For 10 crystals with the antifluorite structure, the lattice parameter a, minimum direct gap and density were calculated in GPAW with rSCAN. The results are tabulated here. The mean atomic mass is not a calculated result. It follows from the formula.

| crystal | a (Å) | minimum direct gap (eV) | density (g/cm³) | mean atomic mass (u) |
|---|---|---|---|---|
| K2Pt | 7.561 | 1.59 | 4.200 | 91 |
| Mg2Ge | 6.374 | 1.61 | 3.109 | 40 |
| Rb2Te | 8.558 | 2.39 | 3.164 | 100 |
| Rb2Se | 8.048 | 2.43 | 3.184 | 83 |
| Na2Te | 7.297 | 2.55 | 2.968 | 58 |
| Na2Se | 6.794 | 2.57 | 2.646 | 42 |
| Rb2S | 7.764 | 2.68 | 2.881 | 68 |
| Li2Te | 6.531 | 3.70 | 3.374 | 47 |
| Li2Se | 5.998 | 4.00 | 2.857 | 31 |
| Li2S | 5.703 | 4.86 | 1.645 | 15 |

Where the mean atomic mass is higher, the lattice parameter a is usually larger too. K2Pt has a higher mean atomic mass than Rb2Se (91 u against 83 u). Its lattice parameter a is nevertheless smaller: 7.561 Å against 8.048 Å. The 3 crystals that contain rubidium have a mean lattice parameter a of 8.123 Å, the others one of 6.608 Å.